The following values of the maximum shift of a host atom, outward shift of the neighbours and maximum atomic spin moment refer to 8 point defects in crystals that contain titanium and were obtained from PBEsol calculations performed with the unnamed code.

| crystal | crystal structure | defect | max. shift of a host atom (Å) | mean outward shift of neighbours (Å) | max. spin moment of an atom (μB) |
|---|---|---|---|---|---|
| Hf2TiVO8 | P2/m | V-on-Hf antisite, cell of 24 atoms | 0.143 | −0.12 | 0.82 |
| HfTi2WO8 | Cmm2 | Hf-on-Ti antisite (site 1 of 2), cell of 24 atoms | 0.120 | 0.08 | 0.31 |
| HfTi2VO8 | Pm | O vacancy (site 4 of 8), cell of 23 atoms | 0.279 | 0.23 | 1.13 |
| Ti2Pt2SiGe | P-4m2 | Pt-on-Ge antisite, −0.75% biaxial strain in the (001) plane, cell of 48 atoms | 0.127 | 0.13 | 0.17 |
| Ti2CoNiO6 | R3 | Co-on-Ti antisite (site 1 of 2), cell of 40 atoms | 0.116 | −0.02 | 2.49 |
| Ti2FeCuO6 | R3 | Ti vacancy (site 1 of 2), cell of 39 atoms | 0.327 | 0.22 | 3.60 |
| TiO2 | I4_1/amd | Ti vacancy, cell of 29 atoms | 0.421 | 0.19 | 0.46 |
| TiVO4 | Pc | V-on-Ti antisite, cell of 36 atoms | 0.094 | −0.03 | 0.82 |

Among the crystals listed, the O vacancy in HfTi2VO8 has the largest outward shift of the neighbours, at 0.23 Å, and the V-on-Hf antisite in Hf2TiVO8 the smallest, at −0.12 Å. Crystals with a larger outward shift of the neighbours tend, on the whole, to have a larger maximum shift of a host atom as well. An exception is the Hf-on-Ti antisite in HfTi2WO8 compared with the V-on-Hf antisite in Hf2TiVO8: its outward shift of the neighbours is larger, 0.08 Å against −0.12 Å, yet its maximum shift of a host atom, 0.120 Å, is smaller than the 0.143 Å of the V-on-Hf antisite in Hf2TiVO8. Another case of this kind concerns the O vacancy in HfTi2VO8 and the Ti vacancy in TiO2. The outward shift of the neighbours of the O vacancy in HfTi2VO8 is larger, at 0.23 Å as opposed to 0.19 Å, while its maximum shift of a host atom is smaller, with 0.279 Å for the O vacancy in HfTi2VO8 and 0.421 Å for the Ti vacancy in TiO2.